Minimum direct gaps of crystals that contain strontium

For 11 crystals that contain strontium, the minimum direct gaps were calculated with AM05 in Quantum ESPRESSO 7.5, and the results are collected below. The geometries were taken from an earlier relaxation with PBE, a method different from the one used here. The mean atomic mass listed here follows from the formula and is not an outcome of the calculations. Whether each of these crystals can be made is not something these calculations can decide, and some of them have so far existed only on paper.

```
crystal            structure  minimum direct gap (eV)  mean atomic mass (u)
BaSrHf2O6             P4/mmm                    3.925                 67.79
SrHfO3      cubic perovskite                    3.992                 62.82
SrHfO3                  Cmcm                    3.992                 62.82
SrHfO3                I4/mcm                    4.140                 62.82
Sr2HfSnO6             P4/mmm                    2.711                 56.84
Sr2ZrHfO6               Amm2                    3.826                 54.09
Sr2HfTiO6              Fm-3m                    2.475                 49.76
Sr2HfTiO6               Amm2                    3.163                 49.76
Sr3ZrSn2O9              Cmmm                    2.551                 49.03
SrLi2Ta2O7            I4/mmm                    2.571                 47.95
SrCaSn2O6             P4/mmm                    1.913                 46.11
```

On the whole, the minimum direct gap is larger where the mean atomic mass is higher, although the rule is not strict. Not every pair fits, however. Compared with SrHfO3 (I4/mcm), BaSrHf2O6 has the higher mean atomic mass, 67.79 u against 62.82 u, and still its minimum direct gap of 3.925 eV is smaller than the 4.140 eV of SrHfO3 (I4/mcm). Averaged over the 8 crystals that contain hafnium, the minimum direct gap comes to 3.528 eV. For the remaining crystals the mean is 2.345 eV. Among these crystals, SrCaSn2O6 has the smallest minimum direct gap, 1.913 eV, and SrHfO3 (I4/mcm) the largest, 4.140 eV.